Table of density and Drude plasma energy for crystals that contain lithium

Listed below are the density and Drude plasma energy of 7 crystals that contain lithium. All values were calculated with PBEsol in VASP 6.6.1.

| crystal | structure | density (g/cm³) | Drude plasma energy (eV) |
|---|---|---|---|
| Li2F | CdI2 type | 1.543 | 4.452 |
| SrLi | CsCl type | 2.139 | 4.622 |
| Li3Zn2 | R-3m | 3.446 | 6.475 |
| Li2InCu | Heusler | 5.375 | 7.924 |
| LiAg3 | Cu3Au type | 8.619 | 8.011 |
| LiInAg2 | Heusler | 8.140 | 8.216 |
| LiAlAg2 | Heusler | 6.833 | 8.424 |

- LiAg3 has the highest density in the table (8.619 g/cm³), and Li2F has the lowest density (1.543 g/cm³).
- A higher Drude plasma energy mostly goes with a higher density.
- Against this tendency, LiAlAg2 has a higher Drude plasma energy than LiAg3 (8.424 eV and 8.011 eV) and still a lower density (6.833 g/cm³ and 8.619 g/cm³).
- The 3 crystals that contain silver have a mean density of 7.864 g/cm³, the others one of 3.126 g/cm³.